Table of defect formation energy and density of states near the Fermi level for titanium vacancies

This table holds 13 titanium vacancies. Each row gives the defect formation energy and density of states near the Fermi level, calculated with PBEsol in Quantum ESPRESSO.

\begin{tabular}{lrrrr}
\hline
crystal & crystal structure & defect & defect formation energy (eV) & DOS within 0.4 eV of the Fermi level (states/eV per atom) \\
\hline
TiNbMoSi6 & P2 & Ti vacancy, cell of 35 atoms & 3.779 & 0.31 \\
HfTiCN & P4/mmm & Ti vacancy, −1\% biaxial strain in the (001) plane, cell of 31 atoms & 5.960 & 0.24 \\
Ti5C2N3 & R-3m & Ti vacancy (site 2 of 3), cell of 39 atoms & 4.479 & 0.27 \\
Zr3Ti2Al & R32 & Ti vacancy, cell of 23 atoms & 1.750 & 1.29 \\
TiH2 & fluorite & Ti vacancy, cell of 47 atoms & 0.774 & 0.41 \\
HfTi4N5 & C2/m & Ti vacancy (site 2 of 2), cell of 29 atoms & 3.322 & 0.33 \\
TiAlO3 & R3c & Ti vacancy, cell of 39 atoms & 0.592 & 0.33 \\
Ti3TaSi4 & Pmmm & Ti vacancy (site 1 of 3), cell of 31 atoms & 1.887 & 0.60 \\
HfTi3C2N2 & P4/mmm & Ti vacancy (next to 2 C and 4 N), cell of 31 atoms & 5.359 & 0.25 \\
TiNiSi4 & R-3m & Ti vacancy, cell of 23 atoms & 2.710 & 0.33 \\
Ti4NbN5 & C2/m & Ti vacancy (site 1 of 2), cell of 29 atoms & 3.288 & 0.37 \\
TiAs & P6\_3/mmc & Ti vacancy, cell of 31 atoms & 0.613 & 0.54 \\
TiMoN & P3m1 & Ti vacancy, cell of 26 atoms & 3.966 & 0.52 \\
\hline
\end{tabular}

The table shows a trend. The density of states near the Fermi level is usually lower in crystals whose defect formation energy is higher. The Ti vacancy in TiAlO3 has a defect formation energy of 0.592 eV and a density of states near the Fermi level of 0.33 states/eV per atom. The Ti vacancy in Ti3TaSi4 has a higher defect formation energy, 1.887 eV. Its density of states near the Fermi level, 0.60 states/eV per atom, is nonetheless higher. This pair goes against the trend. Group the crystals. Those that contain carbon (3 of them) average 5.266 eV in defect formation energy. The remaining ones average 2.268 eV. The defects have no charge, and their energies assume exchange of atoms with the pure elements.